Data set: outward shift of the neighbours and maximum shift of a host atom of point defects in crystals that contain gallium

The data set covers 13 point defects in crystals that contain gallium. Their outward shift of the neighbours and maximum shift of a host atom are computed values, from PBE calculations run in VASP.

```
crystal      crystal structure                                                      defect  mean outward shift of neighbours (Å)  max. shift of a host atom (Å)
AlGaIn2Sb4                  Pm        Sb vacancy (next to 1 Ga and 3 In), cell of 31 atoms                                -0.285                          0.926
Ga2AsN                   P-4m2                                 N vacancy, cell of 31 atoms                                 0.300                          0.682
AlGa3O6                     Cm                   O vacancy (site 5 of 6), cell of 29 atoms                                -0.125                          0.602
GaInAs2                   P3m1                                Ga vacancy, cell of 35 atoms                                -0.190                          0.586
Al4GaSb2As3                R3m           Sb-on-Al antisite (site 1 of 4), cell of 30 atoms                                 0.258                          0.329
Ga4InSb5                   R3m                  Ga vacancy (site 1 of 4), cell of 29 atoms                                -0.301                          0.318
AlGa2AsP2                 P3m1  As-on-Ga antisite (next to 3 As and 1 P), cell of 24 atoms                                 0.141                          0.271
AlGaInP3                    Cm                                Al vacancy, cell of 35 atoms                                -0.091                          0.223
Al3GaO6                     Cm                  Al vacancy (site 1 of 3), cell of 29 atoms                                 0.163                          0.194
Al3GaIn2N6                P3m1           Ga-on-In antisite (site 1 of 2), cell of 36 atoms                                -0.151                          0.178
GaP                zinc blende                                Ga vacancy, cell of 31 atoms                                -0.097                          0.097
Ga3Sb2As                  P3m1                         Ga-on-As antisite, cell of 24 atoms                                -0.047                          0.066
Al4GaInSb6                P3m1           In-on-Sb antisite (site 1 of 6), cell of 36 atoms                                -0.021                          0.059
```

No consistent link between outward shift of the neighbours and maximum shift of a host atom is apparent in these data. The largest maximum shift of a host atom in the table belongs to the Sb vacancy in AlGaIn2Sb4 (0.926 Å), and the smallest to the In-on-Sb antisite in Al4GaInSb6 (0.059 Å).